# Table of density of states near the Fermi level and change in volume per atom for selenium-doped crystals

The table lists 6 selenium-doped crystals with their density of states near the Fermi level and change in volume per atom. All values were calculated with PBEsol in VASP.

| crystal | crystal structure | defect | DOS within 0.4 eV of the Fermi level (states/eV per atom) | change in volume (%) |
|---|---|---|---|---|
| Mn2CuAgSb2 | P-4m2 | Se-doped, cell of 24 atoms | 0.55 | -0.93 |
| HfB2 | P6/mmm | Se-doped, cell of 24 atoms | 0.23 | 4.97 |
| AlIn2PN2 | P3m1 | Se-doped, cell of 36 atoms | 0.09 | 1.19 |
| PdTe | NiAs type | Se-doped, cell of 32 atoms | 0.52 | -0.88 |
| TiN | I4/mmm | Se-doped, −0.75% biaxial strain in the (001) plane, cell of 32 atoms | 0.40 | 2.43 |
| Zr2CN | R-3m | Se-doped, cell of 28 atoms | 0.27 | 4.41 |

Se-doped Mn2CuAgSb2 has the highest density of states near the Fermi level in the table, 0.55 states/eV per atom. Se-doped AlIn2PN2 has the lowest, 0.09 states/eV per atom. The table shows a trend. When the density of states near the Fermi level is higher, the change in volume per atom is mostly smaller. Among the departures from this tendency is Se-doped Zr2CN. Its density of states near the Fermi level of 0.27 states/eV per atom exceeds the 0.09 states/eV per atom of Se-doped AlIn2PN2, whereas its change in volume per atom (4.41 %) is larger than the 1.19 % found for Se-doped AlIn2PN2. Split the table in two. The 3 crystals that contain nitrogen have a mean density of states near the Fermi level of 0.25 states/eV per atom. The remaining ones average 0.43 states/eV per atom.